**Crystals that contain sodium: density, effective electron mass and mean nearest-neighbour distance**

The following table gives density, effective electron mass and mean nearest-neighbour distance for each of 7 crystals that contain sodium, as calculated at the PBEsol+D3 level in SIESTA 5.4.2.

| crystal | structure | density (g/cm³) | electron mass (mₑ) | mean nearest-neighbour distance (Å) |
|---|---|---|---|---|
| NaCl | rock salt | 2.23 | 0.39 | 2.79 |
| Na2SiO3 | Cmc2_1 | 2.68 | 0.47 | 1.84 |
| NaH | rock salt | 1.50 | 0.45 | 2.37 |
| Na2Te | antifluorite | 3.13 | 0.22 | 3.10 |
| NaBr | rock salt | 3.37 | 0.30 | 2.94 |
| Cs3KNa4Se4 | P-43m | 3.20 | 0.28 | 3.25 |
| Na3BrCl2 | P-3m1 | 2.65 | 0.36 | 2.83 |

- There is a general tendency for the mean nearest-neighbour distance to be smaller in crystals whose effective electron mass is larger.
- Not every pair follows the rule. For Cs3KNa4Se4 the effective electron mass is 0.28 mₑ and for Na2Te it is 0.22 mₑ, yet the mean nearest-neighbour distance of Cs3KNa4Se4 (3.25 Å) is larger than that of Na2Te (3.10 Å).
- The effective electron mass ranges from 0.22 mₑ for Na2Te to 0.47 mₑ for Na2SiO3.